**Films that contain calcium: band gap, electron affinity and surface energy**

For 7 films that contain calcium, we calculated band gap, electron affinity and surface energy with PBEsol in SIESTA. The results are in the table.

| crystal | crystal structure | film | band gap (eV) | electron affinity (eV) | surface energy (J/m²) |
|---|---|---|---|---|---|
| CaZnCdSb2(11-20) | P3m1 | 6.8 Å | 0.53 | 3.41 | 0.6 |
| CaIn2P2(11-20) | P6_3/mmc | 4.0 Å | 0.67 | 3.29 | 0.7 |
| CaZn2SbAs(11-20) | P3m1 | 8.5 Å | 0.90 | 3.13 | 0.7 |
| CaZn2Sb2(11-20) | P-3m1 | 4.4 Å | 1.47 | 3.07 | 0.6 |
| SrCaTi2O6(100) | I-42m | 10.8 Å | 2.62 | 3.56 | 1.1 |
| CaBr2(001) | rutile | 11.0 Å | 4.31 | 1.68 | 0.4 |
| CaF2(111) | fluorite | 12.5 Å | 7.13 | 0.75 | 0.5 |

In most cases, the crystal with the higher surface energy also has the larger electron affinity. CaZn2SbAs(11-20) and CaZnCdSb2(11-20) break the trend. With 0.7 J/m², the surface energy of CaZn2SbAs(11-20) is higher than the 0.6 J/m² of CaZnCdSb2(11-20). The electron affinity of CaZn2SbAs(11-20) is smaller, though: 3.13 eV against 3.41 eV. The highest surface energy is found for SrCaTi2O6(100) (1.1 J/m²), the lowest surface energy for CaBr2(001) (0.4 J/m²).